Calculated density of states near the Fermi level, maximum shift of a host atom and defect formation energy for hydrogen interstitials

The table below lists 9 hydrogen interstitials with their density of states near the Fermi level, maximum shift of a host atom and defect formation energy, all calculated with r2SCAN in the unnamed plane-wave code.

```
crystal     crystal structure                                                                     defect  DOS within 0.4 eV of the Fermi level (states/eV per atom)  max. shift of a host atom (Å)  defect formation energy (eV)
ThAu                     Cmcm  H interstitial, +1.5% biaxial strain in the (001) plane, cell of 25 atoms                                                      0.889                           0.16                         −0.89
TiNbRu2O8                Cmmm                                           H interstitial, cell of 25 atoms                                                      0.314                           0.30                         −0.34
IrO2                 I4_1/amd                                           H interstitial, cell of 31 atoms                                                      0.468                           0.31                         −0.25
Si4GeC2                   R3m                                           H interstitial, cell of 43 atoms                                                      0.124                           0.15                          0.49
TiNbSiGe                   Cm                                           H interstitial, cell of 33 atoms                                                      0.443                           0.26                          0.83
AlP                 NiAs type                                           H interstitial, cell of 49 atoms                                                      0.086                           0.21                          0.91
CoNiSi4                P4/mmm                                           H interstitial, cell of 25 atoms                                                      0.142                           0.20                          1.20
SrCd2Sb2                P-3m1                                           H interstitial, cell of 46 atoms                                                      0.086                           0.36                          1.38
Hf2Ti4C3N3                 Cm                                           H interstitial, cell of 25 atoms                                                      0.296                           0.10                          1.47
```

Crystals with a higher defect formation energy mostly have a lower density of states near the Fermi level, although this is a tendency rather than a strict rule. Not every pair follows this. Although the H interstitial in Hf2Ti4C3N3 has a higher defect formation energy than the H interstitial in AlP (1.47 eV against 0.91 eV), its density of states near the Fermi level is higher (0.296 states/eV per atom against 0.086 states/eV per atom).